# Values of maximum instantaneous d-shell moment and maximum lasting d-shell moment in crystals that contain copper

Here are 17 crystals that contain copper with their maximum instantaneous d-shell moment and maximum lasting d-shell moment. The values were calculated with PBEsol+DMFT, using w2dynamics. The structures were not relaxed with the same method. That step had been done with PBEsol beforehand. The DMFT results are for the paramagnetic state at 600 K. The mean atomic mass is fixed by the formula, so it is not something the calculations produced.

```json
[
  {"crystal": "Sc2CuO4 (I4/mmm)", "max. instantaneous moment of a d shell (μB)": 0.8, "mean atomic mass (u)": 31.1, "max. lasting moment of a d shell (μB)": 0.2},
  {"crystal": "YCuO3 (cubic perovskite)", "max. instantaneous moment of a d shell (μB)": 1.0, "mean atomic mass (u)": 40.1, "max. lasting moment of a d shell (μB)": 0.1},
  {"crystal": "CuS (zinc blende)", "max. instantaneous moment of a d shell (μB)": 0.6, "mean atomic mass (u)": 47.8, "max. lasting moment of a d shell (μB)": 0.0},
  {"crystal": "ZnCu3S4 (P-43m)", "max. instantaneous moment of a d shell (μB)": 0.5, "mean atomic mass (u)": 48.0, "max. lasting moment of a d shell (μB)": 0.0},
  {"crystal": "ZnCuS2 (P-4m2)", "max. instantaneous moment of a d shell (μB)": 0.5, "mean atomic mass (u)": 48.3, "max. lasting moment of a d shell (μB)": 0.0},
  {"crystal": "SmCuO3 (cubic perovskite)", "max. instantaneous moment of a d shell (μB)": 0.9, "mean atomic mass (u)": 52.4, "max. lasting moment of a d shell (μB)": 0.1},
  {"crystal": "LiCuIr2O6 (R3)", "max. instantaneous moment of a d shell (μB)": 1.0, "mean atomic mass (u)": 55.1, "max. lasting moment of a d shell (μB)": 0.9},
  {"crystal": "La2CuO4 (I4/mmm)", "max. instantaneous moment of a d shell (μB)": 0.7, "mean atomic mass (u)": 57.9, "max. lasting moment of a d shell (μB)": 0.2},
  {"crystal": "FeCu3Se2S2 (P-42m)", "max. instantaneous moment of a d shell (μB)": 2.7, "mean atomic mass (u)": 58.6, "max. lasting moment of a d shell (μB)": 2.4},
  {"crystal": "VCu2 (Immm)", "max. instantaneous moment of a d shell (μB)": 2.0, "mean atomic mass (u)": 59.3, "max. lasting moment of a d shell (μB)": 0.6},
  {"crystal": "Co3Ni4Cu (P2/m)", "max. instantaneous moment of a d shell (μB)": 1.7, "mean atomic mass (u)": 59.4, "max. lasting moment of a d shell (μB)": 1.1},
  {"crystal": "Nd2CuO4 (I4/mmm)", "max. instantaneous moment of a d shell (μB)": 0.8, "mean atomic mass (u)": 59.4, "max. lasting moment of a d shell (μB)": 0.2},
  {"crystal": "MnCu5 (Cmmm)", "max. instantaneous moment of a d shell (μB)": 3.7, "mean atomic mass (u)": 62.1, "max. lasting moment of a d shell (μB)": 3.5},
  {"crystal": "Ba2CoCu2Se2O2 (I4/mmm)", "max. instantaneous moment of a d shell (μB)": 2.7, "mean atomic mass (u)": 72.3, "max. lasting moment of a d shell (μB)": 2.6},
  {"crystal": "CoCu3Pt4O8 (R-3m)", "max. instantaneous moment of a d shell (μB)": 1.2, "mean atomic mass (u)": 72.4, "max. lasting moment of a d shell (μB)": 0.7},
  {"crystal": "HfTiCu3 (P4mm)", "max. instantaneous moment of a d shell (μB)": 1.7, "mean atomic mass (u)": 83.4, "max. lasting moment of a d shell (μB)": 0.4},
  {"crystal": "Ni2CuPt12 (I4/m)", "max. instantaneous moment of a d shell (μB)": 1.0, "mean atomic mass (u)": 168.1, "max. lasting moment of a d shell (μB)": 0.4}
]
```

As a rough guide, the crystals whose maximum lasting d-shell moment is larger are mostly also the ones whose maximum instantaneous d-shell moment is larger. An example that does not fit is LiCuIr2O6, whose maximum lasting d-shell moment of 0.9 μB is larger than the 0.4 μB of HfTiCu3, while its maximum instantaneous d-shell moment, at 1.0 μB, is smaller than the 1.7 μB of HfTiCu3.